### Crystals of two elements: Drude plasma energy, basal-plane product of resistivity and mean free path, density of states near the Fermi level and c-axis phonon-limited resistivity at 300 K

The Drude plasma energy, basal-plane product of resistivity and mean free path, density of states near the Fermi level and c-axis phonon-limited resistivity at 300 K below were calculated for 13 crystals of two elements with PBEsol, using the unnamed plane-wave code.

| crystal | structure | Drude plasma energy (eV) | basal-plane product of resistivity and mean free path (×10⁻¹⁶ Ω m²) | DOS within 0.2 eV of the Fermi level (states/eV per atom) | c-axis phonon-limited resistivity at 300 K (μΩ cm) |
|---|---|---|---|---|---|
| AgAu3 | I4/mmm | 8.236 | 9.329 | 0.273 | 2.61 |
| ZnPt | WC type | 7.729 | 7.542 | 0.500 | 4.40 |
| TaMo5 | P4/mmm | 7.488 | 7.481 | 0.538 | 5.68 |
| Ta2Mo3 | R-3m | 6.569 | 8.243 | 0.481 | 6.34 |
| IrRu5 | P-6m2 | 8.202 | 5.058 | 0.807 | 7.13 |
| BaAu5 | P6/mmm | 5.196 | 19.482 | 0.426 | 12.64 |
| V3W | P4/mmm | 7.620 | 4.382 | 1.385 | 14.20 |
| Cu2W | P6/mmm | 4.633 | 11.391 | 0.891 | 17.31 |
| PtRu | WC type | 6.798 | 5.156 | 1.362 | 17.82 |
| AgPt5 | P4/mmm | 6.072 | 4.783 | 1.423 | 21.66 |
| Cu4Mo | I4/m | 3.154 | 12.398 | 0.886 | 35.59 |
| Ti2Ga | P6_3/mmc | 3.640 | 15.151 | 1.155 | 36.83 |
| VSb2 | I4/mcm | 3.231 | 17.316 | 0.835 | 53.21 |

A higher Drude plasma energy tends to go with a lower c-axis phonon-limited resistivity at 300 K. V3W and Ta2Mo3 are an exception. With 7.620 eV against 6.569 eV, V3W has the higher Drude plasma energy, yet its c-axis phonon-limited resistivity at 300 K of 14.20 μΩ cm is higher than the 6.34 μΩ cm of Ta2Mo3.

Likewise, PtRu has a higher Drude plasma energy than BaAu5 (6.798 eV against 5.196 eV), yet its c-axis phonon-limited resistivity at 300 K is higher, at 17.82 μΩ cm against 12.64 μΩ cm. The highest Drude plasma energy belongs to AgAu3 at 8.236 eV, the lowest Drude plasma energy to Cu4Mo at 3.154 eV.